We calculated the distance to the site's neighbours and substitution energy of 11 point defects in crystals that contain gallium with MACE-MPA-0. The calculations were run in MACE. The results are in the table.

```
crystal    crystal structure                             defect  mean distance to neighbours (Å)  substitution energy (eV)
GaB2N3                  Imm2          C-doped, cell of 30 atoms                             1.63                       2.5
GaN              zinc blende         Si-doped, cell of 32 atoms                             1.79                      -1.1
AlGaIn2N4                I-4         Cd-doped, cell of 32 atoms                             2.24                       2.8
GaAlP2                 P-4m2         As-doped, cell of 32 atoms                             2.45                       0.2
Al5Ga3P8                P3m1          S-doped, cell of 32 atoms                             2.47                      -0.4
Ga2S3                     Cc         Br-doped, cell of 30 atoms                             2.50                      -0.3
GaSe                       –  Ge-doped, sheet, cell of 36 atoms                             2.50                       1.1
AlGaSbAs                Pmm2         Zn-doped, cell of 32 atoms                             2.57                       0.2
ZnGa2S4                    –  In-doped, sheet, cell of 28 atoms                             2.60                      -0.2
Ga3AlAs4                P3m1         Sn-doped, cell of 32 atoms                             2.63                       1.0
Nb3Ga                  Pm-3n          W-doped, cell of 32 atoms                             2.98                       0.1
```

In this table, the distance to the site's neighbours and the substitution energy do not seem to be related. 3 crystals in the table contain nitrogen. Their mean distance to the site's neighbours is 1.89 Å. The other crystals have a mean distance to the site's neighbours of 2.59 Å.